Calculated lattice parameter a and density of crystals of space group Pmmm that contain ruthenium

We compute the lattice parameter a and density of 12 crystals of space group Pmmm that contain ruthenium with PBE, using CP2K, and collect the results in the table below.

| crystal | a (Å) | density (g/cm³) |
|---|---|---|
| Sc2Cu3Ru3C2 | 4.0851 | 7.6 |
| CoRu3Si8 | 3.9230 | 5.6 |
| Co2PdRuSi8 | 3.8067 | 5.3 |
| Ta2Co3Ru3 | 3.7679 | 13.0 |
| Ta2Ni3Ru3 | 3.7331 | 12.8 |
| Lu2CoRuC2 | 3.5698 | 10.0 |
| Al4NiPt2Ru | 3.1356 | 9.9 |
| Ta2Al3Ru3 | 3.0996 | 10.2 |
| Al4NiPtIrRu | 3.0493 | 10.1 |
| Al4NiCu2Ru | 3.0479 | 6.2 |
| Al4NiIr2Ru | 2.9879 | 10.2 |
| RuWO4 | 2.8188 | 8.8 |

Of all entries, Sc2Cu3Ru3C2 shows the largest lattice parameter a, at 4.0851 Å, while RuWO4 shows the smallest lattice parameter a, at 2.8188 Å. No systematic connection between lattice parameter a and density appears in these data. The density separates Co2PdRuSi8 (5.3 g/cm³) from Ta2Co3Ru3 (13.0 g/cm³), even though their lattice parameter a nearly matches (3.8067 Å and 3.7679 Å).

These results say nothing about whether all the crystals can be made, and several of them are so far only hypothetical.